### Crystals that contain copper and their mean nearest-neighbour distance, minimum direct gap, formation energy and electronic permittivity

This table contains 9 crystals that contain copper. Their mean nearest-neighbour distance, minimum direct gap, formation energy and electronic permittivity were computed with r2SCAN+D3(BJ)-ATM in the unnamed plane-wave code.

\begin{tabular}{lrrrr}
\hline
crystal & mean nearest-neighbour distance (Å) & minimum direct gap (eV) & formation energy (eV/atom) & electronic relative permittivity \\
\hline
TaCuAg2Te4 (P-42m) & 2.62 & 1.79 & -0.2594 & 7.30 \\
VCu3S4 (P-43m) & 2.23 & 1.55 & -0.7545 & 6.98 \\
AlGaCu2S4 (I-42m) & 2.27 & 1.36 & -0.8846 & 6.58 \\
TaCu3S4 (P-43m) & 2.32 & 2.53 & -0.7566 & 5.95 \\
CuScO2 (P6\_3/mmc) & 1.89 & 2.57 & -2.6139 & 5.52 \\
AlGaCu2O4 (R-3m) & 1.87 & 2.69 & -1.9036 & 5.37 \\
YCuO2 (R-3m) & 1.92 & 2.95 & -2.6098 & 4.65 \\
LaCuO2 (P6\_3/mmc) & 1.95 & 2.76 & -2.4987 & 4.58 \\
Ba2CuO2F (R-3m) & 2.23 & 2.53 & -2.5943 & 3.52 \\
\hline
\end{tabular}

A higher formation energy is in general accompanied by a higher electronic permittivity. One departure is seen for LaCuO2, whose formation energy of -2.4987 eV/atom is higher than the -2.6139 eV/atom of CuScO2, while its electronic permittivity of 4.58 is lower than the 5.52 of CuScO2.

CuScO2 and Ba2CuO2F are nearly alike in formation energy (-2.6139 eV/atom and -2.5943 eV/atom) yet differ clearly in electronic permittivity (5.52 and 3.52). With 7.30, the electronic permittivity of TaCuAg2Te4 is the highest in the table. That of Ba2CuO2F, 3.52, is the lowest.

Some of these crystals exist only on paper, and calculations of this kind do not reveal whether all of them can be made.